### Minimum direct gap, Debye temperature, Poisson's ratio and elastic constant C12 for crystals that contain arsenic

Calculated values (AM05, SIESTA 5.4.2) of the minimum direct gap, Debye temperature, Poisson's ratio and elastic constant C12 are tabulated for 6 crystals that contain arsenic.

```
crystal     structure  minimum direct gap (eV)  elastic Debye temperature (K)  Poisson's ratio  C12 (GPa)
AlGaIn2As4      P-42m                    0.247                          288.9             0.27       45.1
AlGaInAs3        P3m1                    0.261                          308.3             0.26       38.2
Al4AsP3         P-4m2                    1.436                          486.6             0.26       32.1
CsMg4As2P      P4/mmm                    1.425                          282.9             0.21       15.6
RbMg4As2P      P4/mmm                    1.448                          253.9             0.26       13.2
BAsO4             I-4                    4.718                          485.6             0.21       -7.5
```

- A higher elastic constant C12 tends to go with a smaller minimum direct gap, though not in every case.
- An exception is Al4AsP3: its elastic constant C12 is higher than that of CsMg4As2P (32.1 GPa against 15.6 GPa), yet its minimum direct gap is larger (1.436 eV against 1.425 eV).
- The minimum direct gap of BAsO4, 4.718 eV, is the largest minimum direct gap in the table. At the other end stands AlGaIn2As4 with 0.247 eV.
- Mean minimum direct gap: 0.648 eV for the 3 crystals that contain aluminium, 2.530 eV for all others.

Whether each of these crystals can actually be made is not established by such calculations, and some are known only on paper.